## Crystals that contain vanadium: longitudinal speed of sound and maximum atomic spin moment

Calculations with PBEsol in the unnamed code provide the longitudinal speed of sound and maximum atomic spin moment of the 9 crystals that contain vanadium gathered in the table below.

\begin{tabular}{lrrr}
\hline
crystal & structure & longitudinal speed of sound (km/s) & max. spin moment of an atom (μB) \\
\hline
TiVCN & P3m1 & 9.3 & 0.208 \\
TiVO4 & I-4m2 & 7.7 & 0.714 \\
VSnO4 & P-42\_1m & 7.7 & 0.853 \\
MgV2O4 & spinel & 7.4 & 1.396 \\
ZrTiV2O8 & P1 & 7.2 & 0.893 \\
VCo2 & Immm & 6.5 & 0.808 \\
NbVMn2O7 & Cm & 6.0 & 3.792 \\
VPt3 & Cu3Au type & 4.9 & 1.367 \\
VWO4 & Pmn2\_1 & 4.9 & 1.148 \\
\hline
\end{tabular}

Comparing the longitudinal speed of sound with the maximum atomic spin moment, one finds that a higher longitudinal speed of sound goes with a smaller maximum atomic spin moment in most of the table. Compare MgV2O4 and VCo2. Although the longitudinal speed of sound of MgV2O4 is higher (7.4 km/s against 6.5 km/s), its maximum atomic spin moment (1.396 μB) is larger than the 0.808 μB of VCo2. The largest maximum atomic spin moment in the table belongs to NbVMn2O7 and the smallest to TiVCN, the two values being 3.792 μB and 0.208 μB.